Calculated band gap, surface energy and density of states near the Fermi level of films with (11-20) faces

We calculated the band gap, surface energy and density of states near the Fermi level of 16 films with (11-20) faces using PBEsol as implemented in Quantum ESPRESSO. The table below collects the values.

| crystal | crystal structure | film | band gap (eV) | surface energy (J/m²) | DOS within 0.2 eV of the Fermi level (states/eV per atom) |
|---|---|---|---|---|---|
| Nb4C3(11-20) | R-3m | 4.7 Å | 0.0 | 3.40 | 0.805 |
| NbN(11-20) | WC type | 13.2 Å | 0.0 | 3.23 | 0.389 |
| TiAlN2(11-20) | R-3m | 5.8 Å | 0.0 | 3.04 | 0.491 |
| RuMo(11-20) | WC type | 12.3 Å | 0.0 | 2.96 | 0.902 |
| CoNi(11-20) | WC type | 8.6 Å | 0.0 | 2.93 | 1.312 |
| TiNbAlC(11-20) | P-6m2 | 7.6 Å | 0.0 | 2.82 | 0.589 |
| FeNi(11-20) | R-3m | 7.4 Å | 0.0 | 2.65 | 1.022 |
| NbSi3C4(11-20) | R3m | 7.8 Å | 0.0 | 2.36 | 0.208 |
| CoPd(11-20) | WC type | 4.0 Å | 0.0 | 2.20 | 1.388 |
| NiPd(11-20) | R-3m | 8.0 Å | 0.0 | 2.09 | 1.651 |
| Zr2SeC(11-20) | R-3m | 5.2 Å | 0.0 | 2.02 | 0.448 |
| TiRh(11-20) | WC type | 5.7 Å | 0.0 | 1.93 | 1.046 |
| Co2NiSi6(11-20) | P-3m1 | 7.5 Å | 0.0 | 1.88 | 0.521 |
| IrRuSi4(11-20) | R-3m | 7.6 Å | 0.0 | 1.58 | 0.484 |
| TiP(11-20) | P6_3/mmc | 3.5 Å | 0.0 | 1.50 | 0.578 |
| Al2CS(11-20) | R3m | 8.5 Å | 0.0 | 1.16 | 0.257 |

Knowing the density of states near the Fermi level of a crystal here said little about its surface energy. The surface energy ranged from 1.16 J/m² for Al2CS(11-20) to 3.40 J/m² for Nb4C3(11-20). For the 4 crystals that contain niobium, the average surface energy was 2.95 J/m². The remaining crystals averaged 2.16 J/m².